Calculated bulk moduli of crystals of two elements

We calculated the bulk moduli of 10 crystals of two elements with LDA, running the unnamed code, and the values are set out in the table below. The mean atomic mass was not a result of the calculations. It followed directly from the formula.

| crystal | structure | bulk modulus (GPa) | mean atomic mass (u) |
|---|---|---|---|
| TaRu3 | P6_3/mmc | 319 | 121.0 |
| Hf2N | P4_2/mnm | 217 | 123.7 |
| Ni3Sn | Pmmn | 209 | 73.7 |
| SmRh2 | Fd-3m | 167 | 118.7 |
| MgB2 | AlB2 type | 155 | 15.3 |
| BSi | P6_3mc | 129 | 19.4 |
| PbF2 | fluorite | 88 | 81.7 |
| LaCu2 | AlB2 type | 80 | 88.7 |
| SnBi | I-4m2 | 58 | 163.8 |
| LaBi | Fm-3m | 56 | 173.9 |

The values of the bulk modulus spanned the range between LaBi, with 56 GPa, and TaRu3, with 319 GPa. No clear relation between the bulk modulus and the mean atomic mass appeared in this table.